### A computational survey of defect formation energy, outward shift of the neighbours, gap between filled and empty levels and maximum shift of a host atom in point defects in crystals that contain selenium

This table lists 8 point defects in crystals that contain selenium together with their defect formation energy, outward shift of the neighbours, gap between filled and empty levels and maximum shift of a host atom, each computed with PBEsol as implemented in VASP.

\begin{tabular}{lrrrrrr}
\hline
crystal & crystal structure & defect & defect formation energy (eV) & mean outward shift of neighbours (Å) & gap between filled and empty levels (eV) & max. shift of a host atom (Å) \\
\hline
Zn6Te3Se2S & Pm & Se vacancy (site 1 of 2), cell of 23 atoms & 3.35 & -0.08 & 1.095 & 0.791 \\
Zn2Cd2SeS3 & P3m1 & S-on-Se antisite, cell of 32 atoms & -0.27 & -0.08 & 0.856 & 0.139 \\
LaLuSc2Se6 & P3m1 & La-on-Sc antisite (site 2 of 2), cell of 30 atoms & -1.08 & 0.16 & 0.806 & 0.218 \\
Ag4TeSe & Pc & Se-on-Te antisite, cell of 24 atoms & 0.03 & -0.06 & 0.039 & 0.175 \\
ZnHg4Se5 & R3m & Se vacancy (site 2 of 5), cell of 29 atoms & 1.52 & -0.17 & 0.000 & 1.940 \\
ZrSnSe2S2 & Cm & S-on-Sn antisite, cell of 24 atoms & 2.13 & -0.13 & 0.000 & 0.288 \\
Hg2SeS & P3m1 & Hg vacancy (next to 3 S and 1 Se), cell of 35 atoms & 2.02 & -0.14 & 0.000 & 0.269 \\
Pb2TeSe & Cm & Te-on-Pb antisite (site 5 of 6), cell of 24 atoms & 1.74 & -0.04 & 0.000 & 0.240 \\
\hline
\end{tabular}

A larger maximum shift of a host atom is, for the most part, accompanied by a higher defect formation energy. The Se vacancy in ZnHg4Se5 and the S-on-Sn antisite in ZrSnSe2S2 run counter to this tendency. The maximum shift of a host atom of the Se vacancy in ZnHg4Se5 (1.940 Å) exceeds that of the S-on-Sn antisite in ZrSnSe2S2 (0.288 Å), whereas the defect formation energy of the Se vacancy in ZnHg4Se5 (1.52 eV) is lower than that of the S-on-Sn antisite in ZrSnSe2S2 (2.13 eV). Averaged over the 3 crystals that contain zinc, the maximum shift of a host atom is 0.957 Å. For the other crystals the mean is 0.238 Å. Across the table, the maximum shift of a host atom spans from 0.139 Å in the S-on-Se antisite in Zn2Cd2SeS3 up to 1.940 Å in the Se vacancy in ZnHg4Se5.